We report the maximum atomic spin moment and substitution energy of 13 point defects in crystals that contain oxygen. Each value was calculated with HSE06, as implemented in the unnamed code.

```
crystal,crystal structure,defect,max. spin moment of an atom (μB),substitution energy (eV)
La2O3,P-3m1,"Eu-doped, cell of 45 atoms",5.965,1.535
GeO2,P3_121,"Mn-doped, cell of 27 atoms",2.506,1.798
In2Si2O7,C2/m,"Ti-doped, cell of 44 atoms",0.789,-3.494
MgO2,Pa-3,"Te-doped, cell of 48 atoms",0.659,10.091
ZrO2,P2_1/c,"In-doped, cell of 48 atoms",0.621,8.653
Si2N2O,Cmc2_1,"Cd-doped, cell of 40 atoms",0.589,9.614
TiO2,I4_1/amd,"Cu-doped, cell of 54 atoms",0.568,11.449
LiTaO3,R3c,"Se-doped, cell of 40 atoms",0.404,5.680
PbTiO3,P4mm,"Sc-doped, cell of 40 atoms",0.333,-3.886
Y2O3,C2/m,"Sn-doped, cell of 30 atoms",0.173,6.954
LiNbO3,R3c,"Se-doped, cell of 40 atoms",0.157,9.083
LiO,P6_3/mmc,"Mg-doped, cell of 32 atoms",0.137,1.138
Li7TaO6,R3,"Zn-doped, cell of 28 atoms",0.111,4.044
```

Across these crystals, the maximum atomic spin moment does not follow the substitution energy in any clear way. Cu-doped TiO2 has the highest substitution energy in the table, and Sc-doped PbTiO3 has the lowest substitution energy.

Each defect is neutral, and its energy refers to exchange of atoms with the pure elements.